# Exercise: maximum atomic spin moments across crystals that contain oxygen

In this exercise we work with 18 crystals that contain oxygen, whose maximum atomic spin moments were computed at the r2SCAN level in VASP. Structural relaxation was not part of these runs: it had been done before with PBE+U. Keep in mind that the mean atomic mass follows from the formula alone.

```
crystal       structure  max. spin moment of an atom (μB)  mean atomic mass (u)
CdFe2O4        I4_1/amd                              4.11                  41.2
NaCoAgO2           C2/m                              2.51                  44.4
BaNb2Cr2O9       Cmc2_1                              2.92                  40.8
Na3Cr2FeO6         C2/m                              4.10                  27.1
Sr2LuNi3O7         Pmm2                              1.44                  49.1
MnTl2SiO5        P4/nmm                              4.53                  63.5
LaVO4          I4_1/amd                              0.00                  42.3
V4Tl3O8            Pmmn                              1.72                  63.0
Na2MnCoO3    P2_12_12_1                              4.33                  29.7
Mn2CoPO7             Cm                              3.74                  28.3
LiVCu2O3           Pnnm                              1.46                  33.3
BaCr2Bi2O7           C2                              2.71                  64.3
LuCoSi2O7          Cmme                              1.87                  36.6
Sr4TiCr6O16       I-43m                              2.65                  35.8
BaNb2V2O9        Cmc2_1                              1.86                  40.6
La3HfNi5O14        P321                              1.91                  48.4
MnCu2O2F            P-1                              4.35                  38.8
LiFePO4            Pnma                              3.65                  22.5
```

For this set, knowing mean atomic mass tells us little about maximum atomic spin moment. The maximum atomic spin moment ranges from 0.00 μB for LaVO4 up to 4.53 μB for MnTl2SiO5. If only the 4 crystals that contain vanadium are taken, the mean maximum atomic spin moment is 1.26 μB. Without them it is 3.20 μB.